### Computed formation energy, mean nearest-neighbour distance, band gap and density for crystals that contain indium

Using r2SCAN as implemented in the unnamed code, we computed the formation energy, mean nearest-neighbour distance, band gap and density of 13 crystals that contain indium. The table below summarizes these values.

```
crystal       structure  formation energy (eV/atom)  mean nearest-neighbour distance (Å)  band gap (eV)  density (g/cm³)
AlInO3              R32                       -2.48                               1.9702            3.3            5.980
GaIn6P7             R3m                       -0.38                               2.5123            0.9            4.632
AlGaIn4As4P2         P1                       -0.44                               2.4645            0.8            4.973
Sc3InN4           Pm-3m                       -1.58                               2.2715            0.8            5.414
La4MgIn3Ag8       Pm-3m                       -0.36                               3.1082            0.0            7.920
LiIn2Ag2           R-3m                       -0.15                               2.8196            0.0            7.727
Ga2InB2Sb5          R3m                        0.20                               2.4561            0.0            5.736
InAuTe2             R3m                       -0.27                               2.7501            0.0            6.908
AlInP2             R-3m                       -0.22                               2.5947            0.0            4.599
InAu3            I4/mmm                       -0.13                               2.9428            0.0           15.949
InBi               Immm                        0.01                               3.1245            0.0            8.985
AlIn4Sb3As2         R3m                       -0.28                               2.6785            0.0            5.307
InAuS2            I-42d                       -0.41                               2.4985            0.0            6.458
```

The band gap and the formation energy largely run against each other, so a larger band gap mostly comes with a lower formation energy. An exception is GaIn6P7: its band gap is larger than that of AlGaIn4As4P2 (0.9 eV against 0.8 eV), yet its formation energy is higher (-0.38 eV/atom against -0.44 eV/atom). The values of the formation energy span from -2.48 eV/atom, found for AlInO3, to 0.20 eV/atom, found for Ga2InB2Sb5.